We calculated the degree of spin polarisation near the Fermi level and density of states near the Fermi level of 11 crystals of space group P4/mmm. The method was LDA (VWN). The calculations ran in FLEUR. The structures used here come from an earlier relaxation with PBEsol. The mean atomic mass comes from the formula alone. No calculation was needed for it.

```json
[
  {"crystal": "FePd", "degree of spin polarisation (%)": 58.4, "DOS within 0.2 eV of the Fermi level (states/eV per atom)": 0.65, "mean atomic mass (u)": 81.1},
  {"crystal": "FeNi6Sb", "degree of spin polarisation (%)": 45.6, "DOS within 0.2 eV of the Fermi level (states/eV per atom)": 0.75, "mean atomic mass (u)": 66.2},
  {"crystal": "MnPt", "degree of spin polarisation (%)": 4.7, "DOS within 0.2 eV of the Fermi level (states/eV per atom)": 0.77, "mean atomic mass (u)": 125.0},
  {"crystal": "CoSi", "degree of spin polarisation (%)": 5.5, "DOS within 0.2 eV of the Fermi level (states/eV per atom)": 0.77, "mean atomic mass (u)": 43.5},
  {"crystal": "LaMnZn2", "degree of spin polarisation (%)": 16.5, "DOS within 0.2 eV of the Fermi level (states/eV per atom)": 0.81, "mean atomic mass (u)": 81.2},
  {"crystal": "FeCo2Pd", "degree of spin polarisation (%)": 65.1, "DOS within 0.2 eV of the Fermi level (states/eV per atom)": 0.93, "mean atomic mass (u)": 70.0},
  {"crystal": "Fe2Pd5Pt", "degree of spin polarisation (%)": 50.6, "DOS within 0.2 eV of the Fermi level (states/eV per atom)": 1.08, "mean atomic mass (u)": 104.9},
  {"crystal": "MnFe3", "degree of spin polarisation (%)": 40.8, "DOS within 0.2 eV of the Fermi level (states/eV per atom)": 1.12, "mean atomic mass (u)": 55.6},
  {"crystal": "Mn2Pd5Pt", "degree of spin polarisation (%)": 18.4, "DOS within 0.2 eV of the Fermi level (states/eV per atom)": 1.15, "mean atomic mass (u)": 104.6},
  {"crystal": "Mn5Mo3", "degree of spin polarisation (%)": 48.2, "DOS within 0.2 eV of the Fermi level (states/eV per atom)": 1.46, "mean atomic mass (u)": 70.3},
  {"crystal": "NiAg", "degree of spin polarisation (%)": 49.3, "DOS within 0.2 eV of the Fermi level (states/eV per atom)": 1.49, "mean atomic mass (u)": 83.3}
]
```

In this table the density of states near the Fermi level and the degree of spin polarisation near the Fermi level show no clear relation. No crystal in the table has a degree of spin polarisation near the Fermi level above that of FeCo2Pd, which is 65.1 %. No crystal has one below that of MnPt, which is 4.7 %. Take the 5 crystals that contain iron. Their degrees of spin polarisation near the Fermi level average 52.1 %. The remaining crystals average 23.8 %.